**Density and mean nearest-neighbour distance for crystals of space group Fm-3m that contain boron**

Listed below are 10 crystals of space group Fm-3m that contain boron. For each, the density and mean nearest-neighbour distance were calculated with PBEsol, using VASP 6.6.1.

\begin{tabular}{lrr}
\hline
crystal & density (g/cm³) & mean nearest-neighbour distance (Å) \\
\hline
Ni20Sn3B6 & 9.0 & 2.132 \\
ThB12 & 5.6 & 1.823 \\
Sc6TlSnB2 & 5.2 & 2.500 \\
LaGdB12 & 5.1 & 1.836 \\
GdB12 & 4.6 & 1.800 \\
Sc6InSnB2 & 4.4 & 2.501 \\
ZrB12 & 3.7 & 1.758 \\
ScB12 & 2.9 & 1.767 \\
CsB3H3 & 2.7 & 1.518 \\
KB3H3 & 1.5 & 1.481 \\
\hline
\end{tabular}

The mean nearest-neighbour distance and the density tend to rise together. Where the mean nearest-neighbour distance is larger, the density is mostly higher too. Sc6InSnB2 and ThB12 form an exception. The mean nearest-neighbour distance of Sc6InSnB2 is 2.501 Å, against 1.823 Å for ThB12. The density of Sc6InSnB2 is 4.4 g/cm³, which is lower than the 5.6 g/cm³ of ThB12. Sc6InSnB2 has the largest mean nearest-neighbour distance, with 2.501 Å. KB3H3 has the smallest, with 1.481 Å.